The table lists shear modulus and elastic constant C12 for 12 crystals that contain barium, all calculated at the PET-OMat-S+D3(BJ) level with UPET 0.3.1.

```
crystal,shear modulus (GPa),C12 (GPa)
BaSrZr2O6 (P4/mmm),92,79
BaZr2PbO6 (P4/mmm),85,90
BaCaZr2O6 (P4/mmm),80,83
BaHfFe2O6 (R3),61,100
Ba6GeO8 (Fm-3m),40,46
BaS (rock salt),25,15
Ba4As2O (I4/mmm),24,19
Ba4Sb2O (I4/mmm),21,20
Ba3Se2S (P-6m2),21,29
Ba4Bi2O (I4/mmm),20,20
BaPb2P2 (P-3m1),10,52
BaCa2AsP (P4mm),8,8
```

Of all entries, BaHfFe2O6 has the highest elastic constant C12 (100 GPa) and BaCa2AsP the lowest (8 GPa). Broadly, where the shear modulus is higher, the elastic constant C12 is higher too. Not every pair fits. BaS has 25 GPa for the shear modulus and BaPb2P2 has 10 GPa, but the elastic constant C12 of BaS (15 GPa) is lower than that of BaPb2P2 (52 GPa). Here too the tendency breaks down. With 92 GPa, BaSrZr2O6 has a higher shear modulus than BaHfFe2O6 (61 GPa). Its elastic constant C12 of 79 GPa is nonetheless lower than the 100 GPa found for BaHfFe2O6. Mean elastic constant C12: 84 GPa for the 3 crystals that contain zirconium, 34 GPa for all others.